### The electron affinity, ionisation energy and band gap of films that contain oxygen

For 17 films that contain oxygen, the following table gives the electron affinity, ionisation energy and band gap as calculated with PBE in VASP. The structures used here come from an earlier relaxation with PBEsol.

```
crystal          crystal structure                    film  electron affinity (eV)  ionisation energy (eV)  band gap (eV)
HfO2(100)                 P4_2/nmc                   5.3 Å                     2.1                     4.6          2.488
Ga2O3(100)                    C2/m                  17.9 Å                     4.8                     7.0          2.245
YNbO4(010)                    C2/c                  16.4 Å                     3.8                     7.1          3.266
Sc2SnO5(001)                     –  10 Å, O at the surface                     2.0                     5.4          3.321
Ti2CO2(100)                  I-4m2                   9.8 Å                     4.1                     4.3          0.194
LiNbO3(11-20)                  R3c                   7.7 Å                     4.3                     7.1          2.857
Bi2TeO2(101)                I4/mmm                   7.6 Å                     3.1                     4.1          0.990
Rh2O3(0001)                   R-3c                   6.9 Å                     4.6                     4.9          0.311
Hf2Ti2SeO7(100)                  –  8 Å, Se at the surface                     4.4                     7.0          2.603
YAlO3(11-20)                  P3m1                   9.9 Å                     2.5                     5.9          3.399
Bi4PClO4(010)                 C2/m                   3.8 Å                     3.3                     4.3          1.014
TaNbO5(010)                     Cm                   5.8 Å                     3.7                     6.1          2.420
HfSiO4(110)               I4_1/amd                   4.7 Å                     3.8                     7.8          4.036
CdSnO3(0001)                   R-3                  10.0 Å                     4.7                     6.4          1.730
ScInO3(11-20)                  R3c                  10.8 Å                     4.4                     6.6          2.166
SiO2(0001)                  P3_121                  10.9 Å                     4.7                     8.4          3.675
Sc2TeSeO(11-20)                R3m                   3.7 Å                     4.1                     5.6          1.436
```

The ionisation energy and the band gap mostly go up together in this table: a higher ionisation energy usually comes with a larger band gap. Ga2O3(100) goes against this: its ionisation energy is higher than that of Sc2SnO5(001) (7.0 eV against 5.4 eV), yet its band gap is smaller (2.245 eV against 3.321 eV). The band gap ranges from 0.194 eV for Ti2CO2(100) up to 4.036 eV for HfSiO4(110).